## The maximum atomic spin moment and formation energy of crystals that contain cadmium

We calculated the maximum atomic spin moment and formation energy of 13 crystals that contain cadmium. The calculations used PBE and were run in GPAW 26.7.0.

| crystal | max. spin moment of an atom (μB) | formation energy (eV/atom) |
|---|---|---|
| Mn2ZnCdO4 (P4/mmm) | 4.37 | -1.09 |
| MnCd3S4 (Amm2) | 4.19 | -0.62 |
| MnCdTe2 (P312) | 4.16 | -0.12 |
| MnCdSe2 (I4_1/amd) | 4.15 | -0.39 |
| MnCdCu4Sn2S8 (Amm2) | 4.06 | -0.42 |
| Mn2CdTe3 (P-3m1) | 4.04 | -0.13 |
| Mn3Zn2CdTe6 (P312) | 3.99 | -0.10 |
| Sr3CdFe2O6 (C2/m) | 2.97 | -1.86 |
| Mn6GaCdC2 (P4/mmm) | 2.83 | -0.04 |
| Cd3CoSe3S (Amm2) | 2.27 | -0.42 |
| Mn4ZnCdS8 (F-43m) | 2.01 | -0.56 |
| CdNiSi2O6 (C2/c) | 1.65 | -1.93 |
| CdCo2Hg (Heusler) | 1.07 | 0.49 |

At the top of the range in maximum atomic spin moment is Mn2ZnCdO4, with 4.37 μB. At the bottom is CdCo2Hg, with 1.07 μB. Here the maximum atomic spin moment and the formation energy seem unrelated. Neither tracks the other in a clear way. Of the crystals in the table, 9 contain manganese. They average 3.76 μB in maximum atomic spin moment. The remaining crystals average 1.99 μB. The calculations give no answer on whether all these crystals can be made. Some of them are only hypothetical.